## The formation energy, effective electron mass and mean nearest-neighbour distance of crystals of space group Pmm2

Using the unnamed code at the PBEsol level, we obtain the formation energy, effective electron mass and mean nearest-neighbour distance for 13 crystals of space group Pmm2. The table below summarizes them. Unlike the other columns, the mean atomic mass requires no calculation, since the formula determines it.

\begin{tabular}{lrrrr}
\hline
crystal & formation energy (eV/atom) & mean atomic mass (u) & electron mass (mₑ) & mean nearest-neighbour distance (Å) \\
\hline
Al3In3Sb5As & -0.11 & 92.43 & 0.037 & 2.669 \\
MgZn5Te6 & -0.46 & 93.07 & 0.097 & 2.639 \\
MgZn5Se6 & -0.75 & 68.75 & 0.107 & 2.449 \\
Zn6Te2SeS3 & -0.61 & 68.55 & 0.118 & 2.410 \\
MgZn5S6 & -0.92 & 45.30 & 0.182 & 2.329 \\
Sr3ZrSn2O9 & -2.63 & 49.03 & 0.277 & 2.184 \\
Hf3SiGe2Sn2O16 & -2.43 & 50.09 & 0.319 & 1.920 \\
ZrHfPb2O6 & -2.54 & 78.01 & 0.322 & 2.130 \\
ZrTiGe2O6 & -2.26 & 38.03 & 0.439 & 1.944 \\
Mg2TiSnO6 & -2.29 & 31.12 & 0.463 & 1.926 \\
Sr2LaNbO6 & -2.95 & 50.30 & 0.546 & 2.089 \\
Ta2O5 & -2.85 & 63.13 & 0.566 & 1.930 \\
ZrHfSn2O8 & -2.41 & 52.93 & 0.875 & 1.977 \\
\hline
\end{tabular}

The mean nearest-neighbour distance and the effective electron mass largely run against each other: where the mean nearest-neighbour distance is larger, the effective electron mass is usually smaller. Sr2LaNbO6 and Hf3SiGe2Sn2O16 depart from the trend. With a mean nearest-neighbour distance of 2.089 Å, Sr2LaNbO6 exceeds Hf3SiGe2Sn2O16 (1.920 Å), yet the effective electron mass of Sr2LaNbO6, 0.546 mₑ, is larger than that of Hf3SiGe2Sn2O16, 0.319 mₑ. We see a steady fall in the effective electron mass when a single element moves down its group: MgZn5S6 0.182 mₑ, MgZn5Se6 0.107 mₑ, MgZn5Te6 0.097 mₑ. ZrHfSn2O8 shows the largest effective electron mass in the table (0.875 mₑ), while Al3In3Sb5As shows the smallest (0.037 mₑ).